This table gives calculated values of the band gap and effective hole mass for 12 crystals of three elements. The calculations used PBEsol+D3 as implemented in GPAW. All structures used here had previously been relaxed with r2SCAN+D3(BJ). The mean atomic mass follows from the formula alone and does not come from the calculations.

```
crystal,structure,mean atomic mass (u),band gap (eV),hole mass (mₑ)
HgPbSe2,R3m,141.43,0.69,0.981
Al2TeSe,P-6m2,65.13,0.89,0.351
ZnSiSe3,R-3,66.08,0.75,0.385
Ga4Se3S,Cm,68.48,1.05,0.305
GaInS2,C2/m,62.17,1.05,0.325
BiBrO,Pnma,101.63,2.55,1.047
Bi3SbTe6,Cm,151.43,0.34,0.132
H16C11S2,P-1,7.32,1.70,2.116
H16Se2C11,P-1,10.56,1.35,1.613
In4Se3S,P-6m2,91.03,0.40,0.147
ZnPS3,C2/m,38.51,1.96,0.630
Ga2TeS,R3m,74.78,0.59,0.384
```

As a rule, the crystals with the larger band gap are also those whose effective hole mass is larger. One counterexample is Ga4Se3S, whose band gap of 1.05 eV is larger than that of HgPbSe2 (0.69 eV), although its effective hole mass, 0.305 mₑ, is smaller than the 0.981 mₑ of HgPbSe2. GaInS2 is another exception: it has the larger band gap (1.05 eV against 0.75 eV for ZnSiSe3), yet its effective hole mass is smaller, at 0.325 mₑ compared with 0.385 mₑ. The largest effective hole mass in the table belongs to H16C11S2 (2.116 mₑ), the smallest to Bi3SbTe6 (0.132 mₑ). Taking the 3 crystals that contain tellurium as a group, their mean effective hole mass is 0.289 mₑ. The remaining crystals average 0.839 mₑ.